Here we give calculated volume per atom, band gap and formation energy for 11 crystals of space group R3m. All values come from BLYP runs in SIESTA 5.4.2.

\begin{tabular}{lrrr}
\hline
crystal & volume per atom (Å³) & band gap (eV) & formation energy (eV/atom) \\
\hline
SrZrNi2Sb2 & 23.6 & 0.00 & -0.6103 \\
SrTiNi2Sb2 & 22.6 & 0.00 & -0.5262 \\
TiAl2Ag & 17.8 & 0.00 & -0.0702 \\
SrHfNi2Sb2 & 23.4 & 0.00 & -0.5736 \\
ScTaPd2Sn2 & 22.0 & 0.48 & -0.4822 \\
ScTaPd2Ge2 & 19.6 & 0.60 & -0.5358 \\
MgSiN2 & 11.5 & 1.32 & -0.9893 \\
Be4CdS5 & 16.9 & 1.75 & -0.9380 \\
K2TaNbO6 & 13.6 & 2.21 & -2.8200 \\
PbTiO3 & 13.6 & 2.68 & -2.4875 \\
ZrTiPb2O6 & 14.4 & 2.79 & -2.6390 \\
\hline
\end{tabular}

Of all entries, SrZrNi2Sb2 has the largest volume per atom, at 23.6 Å³, and MgSiN2 the smallest, at 11.5 Å³. As the volume per atom rises, the band gap mostly drops, though not in every case.

Despite a volume per atom of 14.4 Å³, larger than the 11.5 Å³ of MgSiN2, ZrTiPb2O6 has a band gap of 2.79 eV, which is larger than the 1.32 eV of MgSiN2. In the series SrTiNi2Sb2 22.6 Å³, SrZrNi2Sb2 23.6 Å³, SrHfNi2Sb2 23.4 Å³, the volume per atom neither rises nor falls all the way. For the 3 crystals that contain strontium, the mean volume per atom is 23.2 Å³, compared with 16.2 Å³ for all other entries.